The shear modulus, elastic constant C12 and Poisson's ratio given here for 13 crystals that contain tin were calculated, with SevenNet-0 as the method and SevenNet 0.13.0 as the code.

```
crystal                shear modulus (GPa)  C12 (GPa)  Poisson's ratio
Sn3N4 (P6_3/m)                          28      91.24           0.3733
PdRuSn8 (I-4c2)                         11      55.01           0.4124
Sr2HfSnO6 (P4/m)                        85      89.43           0.2567
Nb4NiSn (P4/mcc)                        28     159.37           0.4218
TiNiSn (half-Heusler)                   35      91.51           0.3705
Ca6GeSnO2 (P4/mmm)                      31      29.79           0.2658
InAuSn (P4/nmm)                          6      46.29           0.4433
HfZn2SnO6 (R3)                          69     144.55           0.3245
Mg2HfSnO6 (R3)                          79     114.18           0.2834
SrSn3Te4 (Pm-3m)                        19       9.45           0.2855
Fe3Sn (Cu3Au type)                      62     127.99           0.3240
HfSnSO2 (P4/mmm)                        59     107.08           0.3032
Ba2RuSnO6 (P4/mmm)                      69      89.34           0.2854
```

In most cases, the crystal with the higher Poisson's ratio has the lower shear modulus. Compare HfZn2SnO6 and Ca6GeSnO2: HfZn2SnO6 has a higher Poisson's ratio, 0.3245 against 0.2658, and still its shear modulus of 69 GPa is higher than the 31 GPa of Ca6GeSnO2.

Sr2HfSnO6 has the highest shear modulus in the table, 85 GPa, and InAuSn the lowest, 6 GPa. Compare Mg2HfSnO6 (Poisson's ratio 0.2834, shear modulus 79 GPa) with SrSn3Te4 (Poisson's ratio 0.2855, shear modulus 19 GPa): close in the first, clearly apart in the second. The mean shear modulus is 73 GPa among the 4 crystals that contain hafnium and 32 GPa among all others.